The table lists the volume per atom and minimum direct gap of 8 crystals that contain silicon, calculated with HSE06 in the unnamed code.

| crystal | volume per atom (Å³) | minimum direct gap (eV) |
|---|---|---|
| SiO2 (rutile) | 7.75 | 7.8 |
| Al3Si5N9O (Pbcm) | 10.19 | 3.0 |
| Lu3Si5N9O (Pbcm) | 11.58 | 4.5 |
| Zn2SiSnP4 (I-4) | 20.88 | 2.2 |
| SiGe5 (Imm2) | 22.42 | 1.3 |
| SiS2 (C222_1) | 24.19 | 3.8 |
| CdCu2SiTe4 (I-42m) | 28.27 | 1.3 |
| CdCuAgSiTe4 (I-4) | 29.89 | 1.2 |

A larger volume per atom mostly goes with a smaller minimum direct gap in this table. Compare SiS2 with Zn2SiSnP4. The volume per atom of SiS2 is larger (24.19 Å³ against 20.88 Å³), while its minimum direct gap is larger (3.8 eV against 2.2 eV). The volume per atom ranges from 7.75 Å³ for SiO2 to 29.89 Å³ for CdCuAgSiTe4. Splitting the table, the 3 crystals that contain oxygen give a mean volume per atom of 9.84 Å³ and the remaining ones 25.13 Å³.